The following band gap and mean nearest-neighbour distance of 9 crystals that contain sulfur were calculated with GPAW at the PBEsol+D3 level. The mean atomic mass is not a calculated result but follows from the formula.

```
crystal           band gap (eV)  mean nearest-neighbour distance (Å)  mean atomic mass (u)
Na3PS4 (I-43m)             2.04                               2.3415                    29
SO3 (R-3c)                 1.87                               1.6774                    20
Na3SbS4 (I-43m)            1.87                               2.5510                    40
Ga4SeS3 (P3m1)             1.22                               2.3679                    57
SnS2 (CdI2 type)           1.09                               2.5638                    61
SnSeS (P3m1)               0.62                               2.6229                    77
Bi2S3 (R-3m)               0.31                               2.7607                   103
Cd2SeS (P-6m2)             0.21                               2.7343                    84
Hg2TeS (P3m1)              0.00                               2.5895                   140
```

As a rule, though not strictly, mean atomic masses and mean nearest-neighbour distances rise together in this table. The tendency does not hold for Hg2TeS and Cd2SeS. With a higher mean atomic mass (140 u against 84 u), Hg2TeS still has a smaller mean nearest-neighbour distance (2.5895 Å against 2.7343 Å). The mean nearest-neighbour distances span 1.6774 Å (SO3) to 2.7607 Å (Bi2S3). Band gaps calculated with PBEsol+D3 are usually smaller than measured ones.